The table holds calculated density, mean nearest-neighbour distance and net spin moment per atom for 8 crystals that contain nickel. The method was PBEsol, and the program was GPAW. The mean atomic mass does not come from the calculations. It is found from the formula alone.

| crystal | density (g/cm³) | mean nearest-neighbour distance (Å) | net moment per atom (μB) | mean atomic mass (u) |
|---|---|---|---|---|
| NiF3 (R-3c) | 4.5 | 1.8634 | 0.25 | 28.9 |
| NiPtF6 (R-3) | 6.5 | 1.9547 | 0.25 | 46.0 |
| LaFeNi4 (P-6m2) | 8.5 | 2.5011 | 0.63 | 71.6 |
| Fe4Co3Ni (P4/mmm) | 8.6 | 2.4309 | 2.11 | 57.4 |
| CrFe2Co2Ni7 (P-4m2) | 9.0 | 2.4557 | 1.04 | 57.7 |
| FeCoNi5Pd (P4/mmm) | 9.6 | 2.4655 | 1.05 | 64.3 |
| MnCoNiPt (Pmmm) | 12.8 | 2.5467 | 1.08 | 91.9 |
| CoNiPt2 (I4/mmm) | 16.3 | 2.6172 | 0.82 | 126.9 |

The mean nearest-neighbour distance ranges from 1.8634 Å for NiF3 to 2.6172 Å for CoNiPt2. Rank the crystals by mean nearest-neighbour distance, then by mean atomic mass. The two rankings agree exactly.